# The ionisation energy and minimum direct gap of films with (11-20) faces that contain tin

Here are 6 films with (11-20) faces that contain tin, each with its ionisation energy and minimum direct gap as calculated by HSEsol. The calculations were run in VASP 6.6.1. The crystal structures used here had been relaxed beforehand with a different method, r2SCAN.

| crystal | crystal structure | film | ionisation energy (eV) | minimum direct gap (eV) |
|---|---|---|---|---|
| Si2Ge2SnC(11-20) | P3m1 | 7.6 Å | 5.01 | 0.5 |
| GeSn2Te2Se(11-20) | P3m1 | 8.5 Å | 5.14 | 1.3 |
| Si5Sn(11-20) | P3m1 | 7.9 Å, H-capped | 5.12 | 1.7 |
| GeSnTeSe(11-20) | R3m | 4.2 Å | 5.18 | 1.8 |
| Si2GeSn(11-20) | P3m1 | 6.2 Å, H-capped | 5.50 | 3.1 |
| Si3Sn(11-20) | P3m1 | 4.0 Å, H-capped | 5.96 | 3.7 |

The ionisation energy and the minimum direct gap are broadly linked, in that crystals with a higher ionisation energy mostly show a larger minimum direct gap. The tendency does not hold everywhere. Compared with Si5Sn(11-20), GeSn2Te2Se(11-20) has a higher ionisation energy (5.14 eV against 5.12 eV) but a smaller minimum direct gap (1.3 eV against 1.7 eV). The ionisation energy ranges from 5.01 eV for Si2Ge2SnC(11-20) up to 5.96 eV for Si3Sn(11-20).